Listed below are the minimum direct gaps of 6 crystals that contain potassium. The values were calculated with VASP 6.6.1 at the TASK level. The crystal structures were not relaxed in these calculations but taken from a prior relaxation with HSE06. The mean atomic mass is not a calculated result but follows directly from the chemical formula.

```
crystal         structure  mean atomic mass (u)  minimum direct gap (eV)
K2CO3            P6_3/mcm                 23.03                    6.764
K2S3               Cmc2_1                 34.88                    2.375
KGaO2                R-3m                 35.20                    5.518
KTaO3    cubic perovskite                 53.61                    3.822
KTaO3                Cmmm                 53.61                    3.946
KTaO3                 R-3                 53.61                    5.721
```

The upper end of the minimum direct gap range is occupied by K2CO3 (6.764 eV) and the lower end by K2S3 (2.375 eV). No clear relation between minimum direct gap and mean atomic mass is apparent in this set.